**Calculated shear modulus, transverse speed of sound and longitudinal speed of sound of crystals of space group Cc**

For 21 crystals of space group Cc, the shear modulus, transverse speed of sound and longitudinal speed of sound were calculated with PET-OMat-S using UPET, and the results are collected in the following table.

<table>
<tr><th>crystal</th><th>shear modulus (GPa)</th><th>transverse speed of sound (km/s)</th><th>longitudinal speed of sound (km/s)</th></tr>
<tr><td>Cs5KZnSe4</td><td>7.31</td><td>1.353</td><td>2.5</td></tr>
<tr><td>In2AuSb3</td><td>3.85</td><td>0.776</td><td>2.6</td></tr>
<tr><td>AlGaSe3</td><td>13.48</td><td>1.786</td><td>3.1</td></tr>
<tr><td>CdAg2SnTe3S</td><td>12.70</td><td>1.512</td><td>3.1</td></tr>
<tr><td>CdAgAsS3</td><td>13.68</td><td>1.728</td><td>3.1</td></tr>
<tr><td>ScAgSeS</td><td>8.54</td><td>1.431</td><td>3.9</td></tr>
<tr><td>InCuTeS</td><td>21.28</td><td>1.987</td><td>3.9</td></tr>
<tr><td>AlGaInSb3</td><td>23.75</td><td>2.185</td><td>3.9</td></tr>
<tr><td>BeCd2Se3</td><td>22.91</td><td>2.093</td><td>4.0</td></tr>
<tr><td>CdSnAsP</td><td>26.29</td><td>2.287</td><td>4.1</td></tr>
<tr><td>NbAlBi</td><td>39.61</td><td>2.196</td><td>4.1</td></tr>
<tr><td>In3AsP2</td><td>29.74</td><td>2.477</td><td>4.4</td></tr>
<tr><td>AlGaS3</td><td>22.39</td><td>2.815</td><td>4.5</td></tr>
<tr><td>ZnSnAsP</td><td>33.35</td><td>2.616</td><td>4.6</td></tr>
<tr><td>WSnO5</td><td>56.93</td><td>2.816</td><td>4.7</td></tr>
<tr><td>Pd3PtSi3Ge</td><td>55.77</td><td>2.495</td><td>4.9</td></tr>
<tr><td>RuWN2</td><td>82.27</td><td>2.592</td><td>5.2</td></tr>
<tr><td>Hf2SiN4</td><td>77.05</td><td>2.952</td><td>5.4</td></tr>
<tr><td>TaNb3P4</td><td>110.07</td><td>3.824</td><td>6.7</td></tr>
<tr><td>Mg2VAlO6</td><td>48.80</td><td>3.945</td><td>7.3</td></tr>
<tr><td>Li2VO3</td><td>79.45</td><td>4.734</td><td>7.7</td></tr>
</table>

In general, the longitudinal speed of sound is higher where the transverse speed of sound is higher, with some exceptions. The comparison of AlGaSe3 with ScAgSeS runs against this pattern. Although AlGaSe3 has a higher transverse speed of sound (1.786 km/s versus 1.431 km/s), its longitudinal speed of sound of 3.1 km/s is lower than that of ScAgSeS (3.9 km/s). The 3 crystals that contain oxygen have a mean longitudinal speed of sound of 6.6 km/s, compared with 4.1 km/s for the others. The values of longitudinal speed of sound span the interval between Cs5KZnSe4, at 2.5 km/s, and Li2VO3, at 7.7 km/s.